We calculated the band gaps of 17 crystals of space group C2/m with r2SCAN+D3(BJ), using GPAW. The results are collected in the table. We did not compute the mean atomic mass. It was obtained from the chemical formula.

| crystal | mean atomic mass (u) | band gap (eV) |
|---|---|---|
| TaPt2Te6 | 149 | 0.000 |
| TaTe2 | 145 | 0.000 |
| Pt3SnTe8 | 144 | 0.000 |
| Sb2Te3 | 125 | 0.324 |
| TiPt3Se8 | 105 | 0.000 |
| ZrHf3Se8 | 105 | 0.741 |
| NbWSe4 | 99 | 0.000 |
| Sb2Se3 | 96 | 0.765 |
| ZrHfSe3S | 90 | 0.615 |
| Pt2SnS6 | 78 | 1.301 |
| Sb2S3 | 68 | 1.338 |
| ZrSeS | 67 | 0.884 |
| SiBr3 | 67 | 4.477 |
| Ga2Se2S3 | 56 | 1.361 |
| Nb2PdS6 | 54 | 0.000 |
| Ga2SeS4 | 50 | 1.662 |
| HfMo2O8 | 45 | 3.402 |

In most cases, the crystals with the larger band gap showed the lower mean atomic mass. The trend did not hold for Sb2Se3 and Nb2PdS6: Sb2Se3 had the larger band gap (0.765 eV, against 0.000 eV for Nb2PdS6), but its mean atomic mass, 96 u, was higher than that of Nb2PdS6, 54 u. In the series Sb2S3 1.338 eV, Sb2Se3 0.765 eV, Sb2Te3 0.324 eV, where one element moved down its group, the band gap decreased at every step.